Calculated change in volume per atom, distance to the site's neighbours and density of states near the Fermi level of point defects in crystals that contain titanium

The table lists the change in volume per atom, distance to the site's neighbours and density of states near the Fermi level of 17 point defects in crystals that contain titanium. All values were calculated with r2SCAN in the unnamed plane-wave code.

```
crystal,crystal structure,defect,change in volume (%),mean distance to neighbours (Å),DOS within 0.4 eV of the Fermi level (states/eV per atom)
TiCo2,cubic Laves,"Hf-doped, cell of 24 atoms",1.3,2.805,1.310
Ti5Se4,I4/m,"P-doped, cell of 27 atoms",-0.2,2.511,0.778
Ti3Pd5,P4/mmm,"Nb-doped, cell of 32 atoms",0.5,2.932,0.723
Ti3Co2NiSi3,Amm2,"Hf-doped, cell of 36 atoms",1.0,2.845,0.649
Ti5Si3,P6_3/mcm,"Hf-doped, cell of 48 atoms",0.9,2.669,0.640
TiCr2,cubic Laves,"Ta-doped, cell of 24 atoms",0.4,2.870,0.564
TiPt3,P6_3/mmc,2.78% Au,0.3,2.802,0.520
TiAl3,Cu3Au type,"Nb-doped, cell of 32 atoms",0.2,2.814,0.519
TiW7,P2/m,"V-doped, cell of 32 atoms",-0.5,2.717,0.441
TiTa3C3,R3m,4.76% P,1.7,2.359,0.392
Ti3Nb2CN4,Cm,"Ta-doped, cell of 30 atoms",-0.1,2.175,0.387
ZrTiN2,R-3m,"O-doped, cell of 32 atoms",0.2,2.287,0.364
ZrTiSi2,Pmc2_1,"As-doped, cell of 32 atoms",0.4,2.686,0.351
TiTaNbC3,P3m1,"Mo-doped, cell of 24 atoms",-0.7,2.214,0.334
Ti2CN,Pmmn,25% Pb,35.4,2.765,0.300
TiIrO4,Cmmm,"H-doped, cell of 24 atoms",-0.4,1.944,0.295
Ti3WC4,R-3m,"Hf-doped, cell of 32 atoms",1.5,2.226,0.255
```

In this table, the distance to the site's neighbours of Nb-doped Ti3Pd5 is the largest, at 2.932 Å. That of H-doped TiIrO4 is the smallest, at 1.944 Å. Crystals with a larger distance to the site's neighbours mostly have a higher density of states near the Fermi level as well. Nb-doped TiAl3 and P-doped Ti5Se4 go against this trend. Nb-doped TiAl3 has the larger distance to the site's neighbours of the two, 2.814 Å against 2.511 Å. Yet its density of states near the Fermi level is lower: 0.519 states/eV per atom against 0.778 states/eV per atom. Ti2CN with 25% Pb likewise goes against the tendency when set beside TiTa3C3 with 4.76% P. Its distance to the site's neighbours of 2.765 Å exceeds the 2.359 Å of TiTa3C3 with 4.76% P. However, the density of states near the Fermi level of Ti2CN with 25% Pb is lower: 0.300 states/eV per atom, against 0.392 states/eV per atom for TiTa3C3 with 4.76% P. We can split the table in two. The 5 crystals that contain carbon average 2.348 Å in distance to the site's neighbours. The others average 2.657 Å. The distance to the site's neighbours of Hf-doped TiCo2 (2.805 Å) is close to that of Nb-doped TiAl3 (2.814 Å). The density of states near the Fermi level is not. It is 1.310 states/eV per atom for Hf-doped TiCo2 and 0.519 states/eV per atom for Nb-doped TiAl3.